This table gives the band gaps for 6 crystals of space group I-4m2 that contain oxygen. The values come from calculations with PBE, done in VASP 6.6.1. The mean atomic mass in the table was not calculated. It is taken from the formula.

```
crystal  band gap (eV)  mean atomic mass (u)
La2O3             0.00                 65.16
La2NbO5           0.00                 56.34
Bi2Te2O           0.00                137.83
NiGe3O4           0.58                 42.57
Zn3S2O            1.11                 46.04
Mg2ZnO3           2.23                 27.00
```

The table shows an inverse link. A larger band gap mostly comes with a lower mean atomic mass. Compare Zn3S2O with NiGe3O4. The band gap is larger for Zn3S2O (1.11 eV) than for NiGe3O4 (0.58 eV). Still, the mean atomic mass of Zn3S2O is higher, at 46.04 u against 42.57 u.